Films with (010) faces: electron affinity and band gap

This table collects calculated electron affinity and band gap for 14 films with (010) faces, obtained with LDA in GPAW. All structures used here had first been relaxed with r2SCAN.

| crystal | crystal structure | film | electron affinity (eV) | band gap (eV) |
|---|---|---|---|---|
| LiBO2(010) | P2_1/c | 10.9 Å | 1.42 | 5.3 |
| Mg5ZnO6(010) | Cmmm | 12.7 Å | 2.27 | 2.4 |
| ZrHfO4(010) | Pmmn | 3.6 Å | 3.13 | 3.5 |
| Si4GeSn(010) | Imm2 | 6.0 Å, H-capped | 3.20 | 1.0 |
| TiSiO4(010) | Pmc2_1 | 15.3 Å | 3.64 | 2.9 |
| Si5Sn(010) | Imm2 | 17.8 Å, H-capped | 3.92 | 0.4 |
| AlGaInP3(010) | Cm | 3.9 Å | 3.92 | 2.0 |
| LiGaO2(010) | Pna2_1 | 9.6 Å | 3.98 | 2.8 |
| Na3BiO4(010) | P2/c | 13.4 Å | 4.02 | 1.0 |
| Ga3AlN4(010) | Cm | 7.9 Å | 4.09 | 1.9 |
| Al2InSb3(010) | Imm2 | 20.0 Å | 4.10 | 0.6 |
| BiSeI(010) | Pnma | 4.2 Å | 4.33 | 1.9 |
| Al4Sb2AsP(010) | Cm | 10.4 Å | 4.50 | 0.5 |
| AlIn2As3(010) | Imm2 | 18.9 Å | 4.55 | 0.6 |

The band gap and the electron affinity tend to move in opposite directions: a larger band gap usually goes with a smaller electron affinity. Compared with Si5Sn(010), BiSeI(010) has a larger band gap (1.9 eV against 0.4 eV) but a larger electron affinity (4.33 eV against 3.92 eV), which runs against the trend.

Another exception is found for LiGaO2(010). With 2.8 eV, its band gap is larger than the 1.0 eV of Si4GeSn(010), but its electron affinity (3.98 eV) is larger than that of Si4GeSn(010) (3.20 eV). Grouping the crystals shows that the 6 which contain oxygen reach a mean electron affinity of 3.08 eV, against 4.08 eV for the others. The largest electron affinity belongs to AlIn2As3(010), at 4.55 eV, while LiBO2(010) has the smallest, at 1.42 eV.